## Computed maximum zone-centre phonon frequency without LO shift, volume per atom and elastic constant C12 for crystals of three elements

Listed here are 6 crystals of three elements together with their maximum zone-centre phonon frequency without LO shift, volume per atom and elastic constant C12, which were computed with PET-OMat-S using UPET 0.3.1.

| crystal | max. phonon at Γ, no LO shift (cm⁻¹) | volume per atom (Å³) | C12 (GPa) |
|---|---|---|---|
| CdPbSe2 (P3m1) | 163.83 | 34.9 | 24.85 |
| Al4As3P (I-42m) | 394.82 | 22.8 | 51.96 |
| ScAgSe2 (P4/mmm) | 178.31 | 21.5 | 59.50 |
| TaRh6W (P4/mmm) | 218.20 | 14.6 | 191.12 |
| Al5Cu3Pt2 (P4/mmm) | 363.27 | 14.0 | 131.84 |
| Si4GeC5 (I-4) | 825.85 | 10.8 | 81.13 |

The elastic constant C12 and the volume per atom tend to move in opposite directions: where the elastic constant C12 is higher, the volume per atom is mostly smaller. This is not without exceptions. TaRh6W, whose elastic constant C12 of 191.12 GPa is higher than that of Si4GeC5 (81.13 GPa), has a volume per atom of 14.6 Å³, which is larger than the 10.8 Å³ of Si4GeC5. The elastic constant C12 ranges from 24.85 GPa for CdPbSe2 up to 191.12 GPa for TaRh6W.